**Table of c-axis Drude plasma energy, mean nearest-neighbour distance and density for elemental crystals**

Below are calculated values of c-axis Drude plasma energy, mean nearest-neighbour distance and density for 6 elemental crystals. All calculations used PBE+rVV10L in VASP.

| crystal | c-axis Drude plasma energy (eV) | mean nearest-neighbour distance (Å) | density (g/cm³) |
|---|---|---|---|
| Y | 5.0 | 3.5203 | 4.6 |
| Mg | 8.0 | 3.1677 | 1.8 |
| Ag | 8.9 | 2.9086 | 10.3 |
| Re | 8.6 | 2.7504 | 20.8 |
| Os | 9.3 | 2.6886 | 22.2 |
| Ru | 9.4 | 2.6449 | 12.4 |

The c-axis Drude plasma energy is highest for Ru, at 9.4 eV, and lowest for Y, at 5.0 eV. As a rule, the c-axis Drude plasma energy is lower for the crystals whose mean nearest-neighbour distance is larger. The tendency does not hold for Ag and Re. Although Ag has the larger mean nearest-neighbour distance, 2.9086 Å against 2.7504 Å, its c-axis Drude plasma energy of 8.9 eV is higher than the 8.6 eV of Re.